# Table of minimum direct gaps for crystals that contain lead

Here we look at 7 crystals that contain lead. The table shows their minimum direct gaps. We calculated these values with RPBE, using ABINIT. Before these calculations, the structures were relaxed. The method used for that step was PBE. The mean atomic mass was not computed by the program. It is simply worked out from the formula.

```
crystal,structure,minimum direct gap (eV),mean atomic mass (u)
HgPbS2,R3m,0.94,117.98
CdPbS2,R3m,2.04,95.93
TaPb2BiO6,Fm-3m,1.18,90.03
Zr2HfPb3O9,P4/mmm,2.59,75.10
SnPbO3,Amm2,1.87,74.78
HfTiPb2O6,Fm-3m,2.65,73.68
ScTaPb2O6,Fm-3m,2.75,73.63
```

There is a tendency in the table. Crystals with a higher mean atomic mass generally show a smaller minimum direct gap. It holds for most crystals, but not necessarily for all. The trend has exceptions, and CdPbS2 and TaPb2BiO6 are one example. CdPbS2 has a higher mean atomic mass than TaPb2BiO6 (95.93 u versus 90.03 u). Still, the minimum direct gap of CdPbS2 is larger (2.04 eV versus 1.18 eV). The minimum direct gap is largest for ScTaPb2O6. Its value is 2.75 eV. The minimum direct gap is smallest for HgPbS2. Its value is 0.94 eV.